**Calculated band gap and effective electron mass of crystals that contain tin**

The table that follows gathers 8 crystals that contain tin together with their band gap and effective electron mass. The values are not measured but calculated, with r2SCAN as implemented in VASP. Before these calculations, I relaxed the structures with a different method, PBE. Note that only the mean atomic mass is not calculated here: it is determined by the formula.

| crystal | structure | mean atomic mass (u) | band gap (eV) | electron mass (mₑ) |
|---|---|---|---|---|
| HfSnO4 | P2_1/m | 60 | 3.230 | 0.450 |
| Mg2SiSnN4 | I-4 | 31 | 2.486 | 0.269 |
| TiSnPb2O6 | Pm | 68 | 2.440 | 0.607 |
| SiSn3O8 | R-3 | 43 | 1.601 | 0.188 |
| Si6SnC7 | R3m | 27 | 1.016 | 0.436 |
| SnAs2S4 | Pnma | 57 | 0.846 | 0.275 |
| K2SnI3Br3 | Fmm2 | 91 | 0.734 | 0.299 |
| Si4GeSn | Imm2 | 51 | 0.508 | 0.278 |

The band gap gives little indication of the effective electron mass here. The two do not appear to be related in any clear way. The band gap hardly distinguishes Mg2SiSnN4 from TiSnPb2O6, being 2.486 eV and 2.440 eV respectively. Their effective electron mass does: 0.269 mₑ for Mg2SiSnN4, 0.607 mₑ for TiSnPb2O6.